Comparing maximum gap near the Fermi level and substitution energy in sodium-doped crystals

This table collects calculated values for 10 sodium-doped crystals. The properties shown are maximum gap near the Fermi level and substitution energy, and every value comes from HSE06 calculations in the unnamed code.

\begin{tabular}{lrrrr}
\hline
crystal & crystal structure & defect & max. gap near the Fermi level (eV) & substitution energy (eV) \\
\hline
ZrO2 & P2\_1/c & Na-doped, cell of 24 atoms & 2.93 & 12.49 \\
TaNO & C2/m & Na-doped, cell of 48 atoms & 2.45 & 7.21 \\
MgSiN2 & Pna2\_1 & Na-doped, cell of 32 atoms & 3.87 & 3.87 \\
LiZrAlPd & F-43m & Na-doped, cell of 32 atoms & 1.06 & 1.67 \\
Li7TaO6 & R3 & Na-doped, cell of 28 atoms & 6.08 & 1.48 \\
LiO & P6\_3/mmc & Na-doped, cell of 72 atoms & 4.64 & 0.93 \\
InCdAgSe3 & Cm & Na-doped, cell of 36 atoms & 0.80 & 0.44 \\
KNbO3 & Amm2 & Na-doped, cell of 30 atoms & 3.61 & 0.15 \\
Cu2ZnSnS4 & I-4 & Na-doped, cell of 32 atoms & 1.52 & -0.91 \\
Ag3SO4F & P-43m & Na-doped, cell of 36 atoms & 2.73 & -3.33 \\
\hline
\end{tabular}

The substitution energy spans a range from -3.33 eV for Na-doped Ag3SO4F up to 12.49 eV for Na-doped ZrO2. These are the lowest and highest values in the table. In this table, the substitution energy and the maximum gap near the Fermi level do not seem to be related in any clear way.

Each defect is neutral, and its energy is counted for atoms exchanged with the pure elements.